# Table: distance to the site's neighbours, change in volume per atom and density of states near the Fermi level for point defects in crystals that contain niobium

The table below lists the distance to the site's neighbours, change in volume per atom and density of states near the Fermi level of 11 point defects in crystals that contain niobium, which I calculated with PBEsol in the unnamed plane-wave code.

| crystal | crystal structure | defect | mean distance to neighbours (Å) | change in volume (%) | DOS within 0.4 eV of the Fermi level (states/eV per atom) |
|---|---|---|---|---|---|
| TaNbN2 | P-6m2 | S-doped, cell of 48 atoms | 2.334 | 1.97 | 0.203 |
| NbPt2Si3 | Pmc2_1 | As-doped, cell of 24 atoms | 2.658 | 0.78 | 0.286 |
| Nb2AlMo2C3 | P6_3/mmc | 25% W | 2.078 | 0.04 | 0.462 |
| Ta2NbVN4 | P3m1 | 25% W | 2.150 | -0.28 | 0.306 |
| NbIr | P4/mmm | Ti-doped, cell of 32 atoms | 2.794 | -0.30 | 0.847 |
| NbRu3 | P4/mmm | Ni-doped, −1.6% biaxial strain in the (001) plane, cell of 32 atoms | 2.687 | -0.40 | 1.033 |
| Nb | bcc | 6.25% As | 2.833 | -0.77 | 1.129 |
| HfTiTa2Nb2C6 | P3m1 | Mo-doped, cell of 48 atoms | 2.233 | -0.77 | 0.328 |
| Nb4Sn3 | I4/mmm | Ga-doped, cell of 35 atoms | 3.123 | -0.85 | 0.567 |
| NbAl3 | I4/mmm | 20% Mn | 2.759 | -1.87 | 0.190 |
| HfNb2 | P-3m1 | 25% Mn | 2.978 | -5.10 | 1.299 |

On the whole, crystals with a larger distance to the site's neighbours have a smaller change in volume per atom, though the rule is not strict. Compare Ti-doped NbIr and Mo-doped HfTiTa2Nb2C6. The distance to the site's neighbours is 2.794 Å for Ti-doped NbIr and 2.233 Å for Mo-doped HfTiTa2Nb2C6, the change in volume per atom -0.30 % and -0.77 %. Here the crystal with the larger distance to the site's neighbours has the larger change in volume per atom, contrary to the trend. Of the crystals in the table, S-doped TaNbN2 has the largest change in volume per atom (1.97 %) and HfNb2 with 25% Mn the smallest (-5.10 %).